## Change in volume per atom, density of states near the Fermi level and distance to the site's neighbours for a set of point defects in crystals that contain bismuth

Below are 9 point defects in crystals that contain bismuth with their change in volume per atom, density of states near the Fermi level and distance to the site's neighbours. I computed every value in VASP 6.6.1 at the PBEsol level.

| crystal | crystal structure | defect | change in volume (%) | DOS within 0.4 eV of the Fermi level (states/eV per atom) | mean distance to neighbours (Å) |
|---|---|---|---|---|---|
| CuBi2 | I4/mcm | Ni-doped, cell of 24 atoms | -0.687 | 0.483 | 2.90 |
| Ba2Bi | I4/mmm | 10% Sn | 0.001 | 0.598 | 3.64 |
| MgBi | WC type | In-doped, +1% biaxial strain in the (0001) plane, cell of 36 atoms | 0.259 | 0.522 | 3.06 |
| Ga4BiAs3 | Pmm2 | 8.33% Si | -0.523 | 0.095 | 2.40 |
| LuBi | rock salt | 12.5% Hf | -1.788 | 0.249 | 3.00 |
| Nb6BiSb | Pm-3 | In-doped, cell of 32 atoms | 0.289 | 0.911 | 2.95 |
| La5Bi3 | P6_3/mcm | 16.7% Sn | -0.157 | 1.046 | 3.50 |
| InAu2Bi | P-6m2 | 12.5% Ag | -0.802 | 0.314 | 2.88 |
| NaBi | P4/mmm | Ge-doped, cell of 32 atoms | -0.604 | 0.362 | 3.35 |

- In this table In-doped Nb6BiSb reaches the largest change in volume per atom, 0.289 %, while LuBi with 12.5% Hf has the smallest change in volume per atom, -1.788 %.
- Crystals with a larger change in volume per atom mostly have a higher density of states near the Fermi level as well.
- In-doped MgBi has a larger change in volume per atom than La5Bi3 with 16.7% Sn (0.259 % against -0.157 %), yet its density of states near the Fermi level is lower (0.522 states/eV per atom against 1.046 states/eV per atom).